### Calculated band gap, minimum optical phonon frequency and maximum zone-centre phonon frequency without LO shift of crystals of space group Pm-3m that contain arsenic

The table holds calculated band gap, minimum optical phonon frequency and maximum zone-centre phonon frequency without LO shift of 12 crystals of space group Pm-3m that contain arsenic. Method: PBEsol. Program: VASP.

| crystal | band gap (eV) | min. optical phonon at Γ (cm⁻¹) | max. phonon at Γ, no LO shift (cm⁻¹) |
|---|---|---|---|
| Ca3AsF3 | 2.186 | -172.01 | 354.49 |
| Mg3AsH3 | 1.858 | -284.26 | 600.97 |
| Ca3AsCl3 | 1.663 | 70.30 | 242.51 |
| Ca3AsBr3 | 1.499 | 38.69 | 198.69 |
| Sr3AsCl3 | 1.482 | 59.58 | 178.97 |
| Ca3AsI3 | 1.179 | 22.96 | 187.04 |
| Ca3SbAs | 0.418 | -61.76 | 316.42 |
| Ca3BiAs | 0.000 | -34.23 | 308.55 |
| Zn3SbAs | 0.000 | -114.98 | 298.61 |
| Ca3GeAs | 0.000 | -35.59 | 317.02 |
| Lu4As3P | 0.000 | 75.54 | 252.37 |
| Mg3GaAs | 0.000 | -109.73 | 414.84 |

Here the band gap says little about the minimum optical phonon frequency. No clear trend is seen. Series with one element moving down a group: Ca3AsF3 2.186 eV, Ca3AsCl3 1.663 eV, Ca3AsBr3 1.499 eV, Ca3AsI3 1.179 eV. The band gap falls at each step.

In the table below, negative frequencies stand for imaginary ones. Any imaginary frequency shows that the structure is unstable in this form.